Values of lattice parameter c, bulk modulus and Debye temperature in crystals of space group Pmn2_1

This entry gives the calculated lattice parameter c, bulk modulus and Debye temperature for 11 crystals of space group Pmn2_1, obtained with r2SCAN in VASP.

```
crystal   c (Å)  bulk modulus (GPa)  elastic Debye temperature (K)
Cd2SeS    5.999                  56                          197.8
Ag3AsSe4  6.747                  37                          157.1
GaBPN     5.288                 175                          788.5
Ga2AsP    5.547                  81                          396.4
Cd2TeS    6.162                  49                          184.6
HgCdSe2   6.162                  51                          159.2
AlInAs2   5.879                  66                          311.6
Ag3PSe4   6.672                  43                          172.2
In2SbAs   6.316                  49                          221.6
GaAlAs2   5.672                  75                          373.9
ScInN2    4.943                 143                          417.6
```

In most pairs of crystals, the one with the higher Debye temperature also has the higher bulk modulus. Cd2TeS runs against this trend. Its Debye temperature is higher than that of HgCdSe2 (184.6 K against 159.2 K), yet its bulk modulus is lower (49 GPa against 51 GPa).